Using SIESTA with RPBE, the shear modulus, volume per atom and elastic constant C12 were calculated for 6 crystals of space group P-3m1, and the table below gives the values. Derived from the formula alone, the mean atomic mass is not a calculated result.

```
crystal,shear modulus (GPa),volume per atom (Å³),C12 (GPa),mean atomic mass (u)
GaInCu2O4,32.3,13.4,66,47.0
Lu2Mg9Sc,15.3,24.7,27,51.1
HfMoN2,178.1,11.2,140,75.6
CdPb2S3,23.4,26.0,41,103.8
CdPb2Se3,19.2,29.3,34,127.3
CdPb2Te3,18.4,34.7,26,151.6
```

In most cases, a crystal with a higher shear modulus also has a higher elastic constant C12. Compared with Lu2Mg9Sc, CdPb2Te3 has the higher shear modulus (18.4 GPa against 15.3 GPa). Even so, its elastic constant C12 is lower: 26 GPa against 27 GPa. Each step of the series CdPb2S3 23.4 GPa, CdPb2Se3 19.2 GPa, CdPb2Te3 18.4 GPa, in which one element is exchanged for the next heavier member of its group, brings a drop in shear modulus. Among these crystals, the highest shear modulus belongs to HfMoN2 (178.1 GPa) and the lowest shear modulus to Lu2Mg9Sc (15.3 GPa).